Table entries give the band gaps for 10 crystals that contain nitrogen. These values come from LAK calculations carried out in VASP 6.6.1. The crystal structures had been relaxed with PBEsol before these calculations. Unlike the other columns, the mean atomic mass comes from the formula alone.

| crystal | band gap (eV) | mean atomic mass (u) |
|---|---|---|
| ScInN2 (I4_1/amd) | 2.39 | 46.9 |
| Hf2W2CN3 (P-6m2) | 0.00 | 97.3 |
| Ta3W3N4 (P4mm) | 0.00 | 115.0 |
| HfWN2O2 (Pc) | 1.28 | 70.4 |
| In3PN2 (P3m1) | 0.00 | 67.2 |
| Nb3CrC2N2 (Cm) | 0.00 | 47.8 |
| Mg2SiSnN4 (Aem2) | 2.22 | 31.4 |
| Hf2MoCN2 (P3m1) | 0.00 | 82.2 |
| Si3N4 (Fd-3m) | 4.42 | 20.0 |
| Si5GeN8 (Pm) | 5.02 | 23.2 |

Among the 3 entries that contain silicon, the mean band gap is 3.89 eV. Among the other entries, it is 0.52 eV. Crystals with a larger band gap tend to have a lower mean atomic mass. HfWN2O2 and Nb3CrC2N2 run against this tendency. HfWN2O2 has the larger band gap (1.28 eV against 0.00 eV), yet its mean atomic mass is higher (70.4 u against 47.8 u).